## Mean nearest-neighbour distance, work function and surface energy of films with (001) faces

The table lists the mean nearest-neighbour distance, work function and surface energy of 14 films with (001) faces, as calculated with PBEsol in VASP.

| crystal | crystal structure | film | mean nearest-neighbour distance (Å) | work function (eV) | surface energy (J/m²) |
|---|---|---|---|---|---|
| HfPdSi(001) | Pnma | 15.1 Å | 2.545 | 3.92 | 2.6 |
| ScBi(001) | rock salt | 8.9 Å | 2.916 | 4.08 | 0.6 |
| RuO2(001) | rutile | 10.8 Å | 1.895 | 4.38 | 2.0 |
| HfSi2(001) | Cmcm | 9.1 Å | 2.521 | 4.38 | 1.7 |
| Ni3Sn2Sb2(001) | C2/m | 10.2 Å | 2.542 | 4.46 | 0.9 |
| PdSb2(001) | Pa-3 | 6.5 Å | 2.561 | 4.55 | 0.8 |
| AgO(001) | I4_1/a | 6.9 Å | 2.080 | 4.57 | 0.8 |
| NiSi(001) | Pmmn | 9.4 Å | 2.337 | 4.60 | 2.1 |
| TaMo2(001) | Cmcm | 11.2 Å | 2.685 | 4.61 | 3.1 |
| Ta4GaSe8(001) | F-43m | 5.2 Å | 2.517 | 4.68 | 0.5 |
| PdSi(001) | Pnma | 9.1 Å | 2.415 | 4.74 | 1.8 |
| CoIrSiGe(001) | P2_1 | 14.1 Å | 2.347 | 4.98 | 2.2 |
| Si2C3(001) | C2/m | 16.9 Å | 1.686 | 5.38 | 1.2 |
| Pt(001) | fcc | 11.8 Å | 2.742 | 5.79 | 2.2 |

When the work function and the mean nearest-neighbour distance are compared across the table, no consistent relation is found. A nearly equal work function (4.57 eV and 4.61 eV) does not imply a similar mean nearest-neighbour distance, as is seen for AgO(001) and TaMo2(001), with 2.080 Å and 2.685 Å. Among the listed crystals, the work function is largest for Pt(001), at 5.79 eV, and smallest for HfPdSi(001), at 3.92 eV.